In what follows, 18 crystals of space group F-43m are compared by their elastic constant C44 and Young's modulus, all calculated with PBE in VASP.

| crystal | C44 (GPa) | Young's modulus (GPa) |
|---|---|---|
| Be5Au | 111.8 | 277.5 |
| MgZnGa4O8 | 106.4 | 198.0 |
| ZnIn4CdO8 | 60.9 | 130.5 |
| GaCo4AuS8 | 56.3 | 129.9 |
| AlCuWMo | 93.7 | 116.4 |
| AlNiCu2 | 109.4 | 101.5 |
| BaPbSO6 | 16.5 | 71.1 |
| TiGeO4 | 28.9 | 59.7 |
| ZrSiO4 | 26.5 | 56.5 |
| Li4FeF7 | 25.8 | 45.9 |
| RbNaTiF6 | 14.2 | 39.7 |
| Na2CdGe | 16.7 | 35.0 |
| CsLiMoO4 | 18.4 | 32.1 |
| KAgSiF6 | 7.8 | 27.2 |
| KAgGeF6 | 6.7 | 26.5 |
| CsRbSnCl6 | 5.5 | 12.0 |
| CsRbHfCl6 | 5.3 | 11.9 |
| CsKSnCl6 | 4.3 | 10.8 |

As a rule, the elastic constant C44 tends to be higher where the Young's modulus is higher. An exception appears with ZnIn4CdO8 and AlNiCu2. Although ZnIn4CdO8 has the higher Young's modulus (130.5 GPa against 101.5 GPa), its elastic constant C44 of 60.9 GPa is lower than the 109.4 GPa of AlNiCu2. The 3 crystals that contain chlorine have a mean Young's modulus of 11.6 GPa, the others one of 89.8 GPa.